For 6 crystals of space group P2, the table gives the lattice parameter c and density as calculated with EAM using LAMMPS.

| crystal | c (Å) | density (g/cm³) |
|---|---|---|
| Ti2Al5Ag | 5.01 | 4.1 |
| AlW3Mo4 | 5.27 | 12.5 |
| W5Mo3 | 5.25 | 15.8 |
| CoCu2Ag | 4.57 | 9.2 |
| Cu2AgPt | 4.65 | 13.1 |
| Ti2Al5Pt | 4.91 | 5.4 |

AlW3Mo4 has the largest lattice parameter c in the table (5.27 Å). The smallest belongs to CoCu2Ag (4.57 Å). The lattice parameter c and the density vary here without a clear connection. The 3 crystals that contain silver have a mean lattice parameter c of 4.74 Å. The others average 5.14 Å.